Computed minimum direct gap, mean nearest-neighbour distance and density for crystals of space group Cmmm

The table lists the minimum direct gap, mean nearest-neighbour distance and density of 12 crystals of space group Cmmm, calculated with PBEsol in VASP. The mean atomic mass was not a calculated result but followed from the formula.

```
crystal      minimum direct gap (eV)  mean atomic mass (u)  mean nearest-neighbour distance (Å)  density (g/cm³)
Cs2Ca2BrCl5                     5.03                    60                               2.9081            3.170
Cs6BrCl5                        4.80                    88                               3.5355            4.230
Sr2Br2O                         3.52                    70                               2.7661            4.505
SrCaZr2O6                       3.28                    41                               2.1710            5.024
Ca3ZnO4                         2.96                    31                               2.2954            4.110
PbBrCl                          2.72                   108                               2.9131            5.108
BaO2                            2.13                    56                               1.9041            5.779
Sr3ZnO4                         1.89                    49                               2.3578            5.301
AgAsF4                          1.89                    43                               2.0951            4.581
HfTeO4                          1.74                    62                               2.0954            7.703
MgZn3O4                         1.25                    36                               2.1197            6.113
TiGeO4                          1.21                    31                               1.9123            5.143
```

The density ranged from 3.170 g/cm³ for Cs2Ca2BrCl5 to 7.703 g/cm³ for HfTeO4. Where the density was higher, the minimum direct gap was usually smaller. Sr2Br2O and Ca3ZnO4 went against this. Sr2Br2O had the higher density, 4.505 g/cm³ against 4.110 g/cm³, but its minimum direct gap, 3.52 eV, was larger than the 2.96 eV of Ca3ZnO4.